Comparing net spin moments per atom across crystals that contain strontium

For 7 crystals that contain strontium, we worked out the net spin moments per atom. The method was PW91, and the program was SIESTA. The table shows the values. The mean atomic mass is fixed by the formula. The calculations do not change it. Not all of these crystals may be possible to make. Calculations like these cannot tell. Some exist only on paper.

```
crystal      structure  net moment per atom (μB)  mean atomic mass (u)
Sr3CdFe2O6        C2/m                      0.57                    49
Sr2MnFeO6       P4/mmm                      0.70                    38
SrLaFeO4          Cmcm                      0.53                    49
Sr2NbRuO6       P4/mmm                      0.12                    47
Sr2TiMoS6         I4/m                      0.10                    51
SrLaCoO4          Cmcm                      0.24                    50
Sr2Cu3Br2O4     I4/mmm                      0.00                    54
```

In most cases, a higher mean atomic mass goes with a smaller net spin moment per atom. There may be exceptions. An exception is Sr3CdFe2O6. Its mean atomic mass is higher than that of Sr2NbRuO6, at 49 u against 47 u. Its net spin moment per atom is larger, though, at 0.57 μB against 0.12 μB. In the table, the net spin moment per atom ranges from 0.00 μB for Sr2Cu3Br2O4 to 0.70 μB for Sr2MnFeO6. So Sr2MnFeO6 has the largest net spin moment per atom and Sr2Cu3Br2O4 the smallest net spin moment per atom.